Each of the 12 point defects in crystals that contain oxygen in the table was calculated with PBEsol+D3 using SIESTA 5.4.2, and the columns give their maximum atomic spin moment and maximum gap near the Fermi level. These calculations start from structures relaxed with r2SCAN, not with the method used for the properties themselves.

| crystal | crystal structure | defect | max. spin moment of an atom (μB) | max. gap near the Fermi level (eV) |
|---|---|---|---|---|
| In2O3 | R-3c | 25% Cd | 0.178 | 0.91 |
| SbAsO4 | – | F-doped, sheet, cell of 24 atoms | 0.380 | 1.99 |
| Na7Al3O8 | P-1 | Al vacancy (site 1 of 3), cell of 35 atoms | 0.879 | 2.35 |
| Cs2Al2As2O7 | Imm2 | N-doped, cell of 26 atoms | 0.750 | 2.76 |
| MgSiP2O8 | Amm2 | P vacancy (site 1 of 2), cell of 23 atoms | 0.916 | 2.91 |
| CaSnO3 | R-3 | 12.5% Ga | 0.111 | 3.05 |
| AlGa3O6 | R3 | Ga vacancy (site 3 of 3), cell of 39 atoms | 0.529 | 3.08 |
| LaGaO3 | R-3c | Ga vacancy, cell of 29 atoms | 0.402 | 3.44 |
| Li2O | Pnma | 6.25% P | 0.510 | 3.74 |
| Li2SiO3 | Cmc2_1 | Li-on-Si antisite, cell of 48 atoms | 1.063 | 4.06 |
| Sr3P2O8 | R-3m | Sr vacancy (6-fold site), cell of 51 atoms | 0.132 | 5.53 |
| BPO4 | I-4 | B-on-P antisite, cell of 30 atoms | 0.426 | 6.64 |

The maximum atomic spin moment ranges from 0.111 μB for CaSnO3 with 12.5% Ga to 1.063 μB for the Li-on-Si antisite in Li2SiO3. The maximum gap near the Fermi level does not follow the maximum atomic spin moment in any recognisable way here.